The table below lists the maximum gap near the Fermi level, distance to the site's neighbours and substitution energy of 8 zinc-doped crystals. All values were calculated with r2SCAN+D3(BJ)-ATM in the unnamed code.

| crystal | crystal structure | defect | max. gap near the Fermi level (eV) | mean distance to neighbours (Å) | substitution energy (eV) |
|---|---|---|---|---|---|
| LiNb3O8 | Cmcm | Zn-doped, cell of 48 atoms | 3.05 | 1.8562 | 2.49 |
| SiO2 | P4_2/mnm | Zn-doped, cell of 24 atoms | 6.31 | 1.9328 | 8.32 |
| Al4Bi2O9 | Pbam | Zn-doped, cell of 30 atoms | 3.14 | 2.0374 | 6.42 |
| In6AsP5 | C222 | Zn-doped, cell of 24 atoms | 1.01 | 2.4068 | 0.84 |
| GaAgSe2 | I-42d | Zn-doped, cell of 40 atoms | 0.91 | 2.4316 | 0.70 |
| Li2CdGeSe4 | I-42m | Zn-doped, cell of 40 atoms | 1.90 | 2.4810 | -0.01 |
| InCuTe2 | I-42d | Zn-doped, cell of 32 atoms | 0.40 | 2.6554 | 0.29 |
| LiCl | rock salt | Zn-doped, cell of 54 atoms | 4.05 | 2.6797 | 4.22 |

The substitution energy and the maximum gap near the Fermi level tend to go together here. In most cases, a crystal whose substitution energy is higher also has a maximum gap near the Fermi level that is larger, although there can be exceptions. We can see an exception when we compare Zn-doped GaAgSe2 with Zn-doped Li2CdGeSe4. Zn-doped GaAgSe2 has the higher substitution energy (0.70 eV against -0.01 eV), and yet its maximum gap near the Fermi level of 0.91 eV is smaller than the 1.90 eV of Zn-doped Li2CdGeSe4.